**Maximum shift of a host atom and density of states near the Fermi level computed for carbon vacancies in crystals that contain carbon**

For 11 carbon vacancies in crystals that contain carbon, the maximum shift of a host atom and density of states near the Fermi level given below were obtained from PBE calculations performed with GPAW.

| crystal | crystal structure | defect | max. shift of a host atom (Å) | DOS within 0.4 eV of the Fermi level (states/eV per atom) |
|---|---|---|---|---|
| Ti2AlC | P6_3/mmc | C vacancy, cell of 31 atoms | 0.06 | 0.506 |
| Si3GeSnC3 | P3m1 | C vacancy (next to 4 Si), cell of 31 atoms | 1.32 | 0.166 |
| Ge4SnC | P3m1 | C vacancy, cell of 23 atoms | 1.19 | 0.312 |
| TaC | zinc blende | C vacancy, cell of 31 atoms | 0.08 | 0.456 |
| Ge5C | C2/m | C vacancy, cell of 23 atoms | 0.71 | 0.195 |
| TaNb2C3 | I4/mmm | C vacancy (next to 2 Nb and 4 Ta), cell of 29 atoms | 0.09 | 0.385 |
| W2Mo3C5 | P-6m2 | C vacancy (site 1 of 3), cell of 39 atoms | 0.03 | 0.261 |
| Si2GeC | P-4m2 | C vacancy, cell of 31 atoms | 0.31 | 0.271 |
| Si3C | Fmm2 | C vacancy, cell of 31 atoms | 1.37 | 0.138 |
| Si4Ge3C | P-43m | C vacancy, cell of 31 atoms | 1.77 | 0.222 |
| TaSiC2 | P3m1 | C vacancy (next to 4 Ta), cell of 31 atoms | 0.26 | 0.262 |

The density of states near the Fermi level is highest for the C vacancy in Ti2AlC (0.506 states/eV per atom) and lowest for the C vacancy in Si3C (0.138 states/eV per atom). Crystals with a higher density of states near the Fermi level tend to have a smaller maximum shift of a host atom. One departure from the trend involves the C vacancy in Ge4SnC and the C vacancy in W2Mo3C5: the C vacancy in Ge4SnC has the higher density of states near the Fermi level of the two (0.312 states/eV per atom versus 0.261 states/eV per atom) but the larger maximum shift of a host atom (1.19 Å versus 0.03 Å). The 5 crystals that contain silicon have a mean density of states near the Fermi level of 0.212 states/eV per atom, compared with 0.353 states/eV per atom for the remainder.